### Data on films that contain silicon: density of states near the Fermi level, work function and surface energy

Listed here are 11 films that contain silicon with their density of states near the Fermi level, work function and surface energy. All values were calculated with PBE in GPAW.

```json
[
  {"crystal": "Co2Si(010)", "crystal structure": "Pnma", "film": "3.7 Å", "DOS within 0.2 eV of the Fermi level (states/eV per atom)": 1.14, "work function (eV)": 4.79, "surface energy (J/m²)": 2.10},
  {"crystal": "W2MoSi6(010)", "crystal structure": "Fmmm", "film": "3.9 Å", "DOS within 0.2 eV of the Fermi level (states/eV per atom)": 1.12, "work function (eV)": 4.49, "surface energy (J/m²)": 2.34},
  {"crystal": "ZrTiSi4(010)", "crystal structure": "Amm2", "film": "3.6 Å", "DOS within 0.2 eV of the Fermi level (states/eV per atom)": 0.99, "work function (eV)": 4.51, "surface energy (J/m²)": 1.93},
  {"crystal": "HfNi2Si2(100)", "crystal structure": "I4/mmm", "film": "5.6 Å", "DOS within 0.2 eV of the Fermi level (states/eV per atom)": 0.78, "work function (eV)": 4.60, "surface energy (J/m²)": 2.20},
  {"crystal": "CoNiSiGe(010)", "crystal structure": "P2_1/m", "film": "9.7 Å", "DOS within 0.2 eV of the Fermi level (states/eV per atom)": 0.49, "work function (eV)": 4.63, "surface energy (J/m²)": 1.75},
  {"crystal": "Pt2Si(100)", "crystal structure": "I4/mmm", "film": "9.9 Å", "DOS within 0.2 eV of the Fermi level (states/eV per atom)": 0.45, "work function (eV)": 5.18, "surface energy (J/m²)": 1.49},
  {"crystal": "Si3SnC2(11-20)", "crystal structure": "P3m1", "film": "5.3 Å", "DOS within 0.2 eV of the Fermi level (states/eV per atom)": 0.40, "work function (eV)": 4.64, "surface energy (J/m²)": 0.71},
  {"crystal": "SiGe2Pb(11-20)", "crystal structure": "R3m", "film": "10.6 Å", "DOS within 0.2 eV of the Fermi level (states/eV per atom)": 0.34, "work function (eV)": 4.54, "surface energy (J/m²)": 0.59},
  {"crystal": "NiPtSiGe(110)", "crystal structure": "P4mm", "film": "9.5 Å", "DOS within 0.2 eV of the Fermi level (states/eV per atom)": 0.26, "work function (eV)": 4.72, "surface energy (J/m²)": 0.64},
  {"crystal": "Ni2SiGe(110)", "crystal structure": "Pmm2", "film": "11.4 Å", "DOS within 0.2 eV of the Fermi level (states/eV per atom)": 0.26, "work function (eV)": 4.66, "surface energy (J/m²)": 0.72},
  {"crystal": "Si5C(11-20)", "crystal structure": "P3m1", "film": "7.2 Å", "DOS within 0.2 eV of the Fermi level (states/eV per atom)": 0.20, "work function (eV)": 4.87, "surface energy (J/m²)": 0.93}
]
```

Crystals with a higher surface energy mostly have a higher density of states near the Fermi level as well. Compared with SiGe2Pb(11-20), Si5C(11-20) has the higher surface energy (0.93 J/m² against 0.59 J/m²), but its density of states near the Fermi level, 0.20 states/eV per atom, is lower than the 0.34 states/eV per atom of SiGe2Pb(11-20). Among these crystals, the highest surface energy belongs to W2MoSi6(010), at 2.34 J/m², and the lowest to SiGe2Pb(11-20), at 0.59 J/m².